Listed below are 8 point defects in crystals that contain silicon with their maximum shift of a host atom, outward shift of the neighbours and maximum gap near the Fermi level, calculated in CP2K 2026.2 at the PBE level.

| crystal | crystal structure | defect | max. shift of a host atom (Å) | mean outward shift of neighbours (Å) | max. gap near the Fermi level (eV) |
|---|---|---|---|---|---|
| SiGeO4 | Pc | Si-on-Ge antisite, cell of 24 atoms | 0.154 | -0.129 | 4.46 |
| Si3Ge3N8 | Pm | N vacancy (site 4 of 8), cell of 27 atoms | 0.096 | -0.096 | 0.78 |
| SiSn3O8 | Cmmm | O vacancy (next to 3 Sn), cell of 23 atoms | 0.216 | -0.096 | 1.26 |
| SiGe | zinc blende | Ge-on-Si antisite, cell of 32 atoms | 0.046 | 0.046 | 0.65 |
| Si5Ge | I-4m2 | Si-on-Ge antisite, cell of 30 atoms | 0.046 | -0.045 | 0.65 |
| SiGe5N8 | Pm | Si-on-Ge antisite (site 4 of 5), cell of 28 atoms | 0.102 | -0.092 | 2.19 |
| Si3N4 | I-43d | N vacancy, cell of 27 atoms | 0.083 | -0.059 | 1.78 |
| HfSiO4 | I-4m2 | O vacancy, +1% biaxial strain in the (001) plane, cell of 23 atoms | 0.340 | -0.340 | 3.77 |

For the 3 crystals that contain oxygen, the mean maximum gap near the Fermi level is 3.16 eV. The remaining entries average 1.21 eV. Ordering the crystals by outward shift of the neighbours shows that the maximum gap near the Fermi level is generally smaller where the outward shift of the neighbours is larger. The tendency does not hold for the N vacancy in Si3N4 compared with the N vacancy in Si3Ge3N8. Although the outward shift of the neighbours of the N vacancy in Si3N4 is larger, at -0.059 Å against -0.096 Å, its maximum gap near the Fermi level of 1.78 eV is larger than the 0.78 eV of the N vacancy in Si3Ge3N8.